## Calculated distance to the site's neighbours and density of states near the Fermi level of point defects in crystals that contain thallium

We calculate the distance to the site's neighbours and density of states near the Fermi level of 9 point defects in crystals that contain thallium with r2SCAN, using the unnamed code, and collect the values in the table below.

| crystal | crystal structure | defect | mean distance to neighbours (Å) | DOS within 0.4 eV of the Fermi level (states/eV per atom) |
|---|---|---|---|---|
| TlBAsP | R3m | 25% Ge | 2.208 | 0.152 |
| NaIn2TlC2 | P-6m2 | Pb-doped, cell of 24 atoms | 3.601 | 0.266 |
| In3TlBi3Sb | Amm2 | 8.33% Zn | 2.885 | 0.373 |
| Tl | hcp | Pb-doped, −1% biaxial strain in the (0001) plane, cell of 36 atoms | 3.504 | 0.420 |
| AlTlNi6N2 | P4/mmm | 8.33% Zn | 1.998 | 0.452 |
| InTlBi2 | Pmma | 25% Mg | 3.451 | 0.462 |
| CaTl | CsCl type | 3.12% Hf | 3.140 | 0.479 |
| La3Ga2In3Tl | P3 | Pb-doped, cell of 27 atoms | 3.285 | 0.531 |
| Th3Tl5 | Cmcm | Au-doped, cell of 32 atoms | 3.252 | 0.564 |

Across the table, the density of states near the Fermi level gives no clear indication of the distance to the site's neighbours. Pb-doped NaIn2TlC2 has the largest distance to the site's neighbours in the table, 3.601 Å, and AlTlNi6N2 with 8.33% Zn has the smallest, 1.998 Å.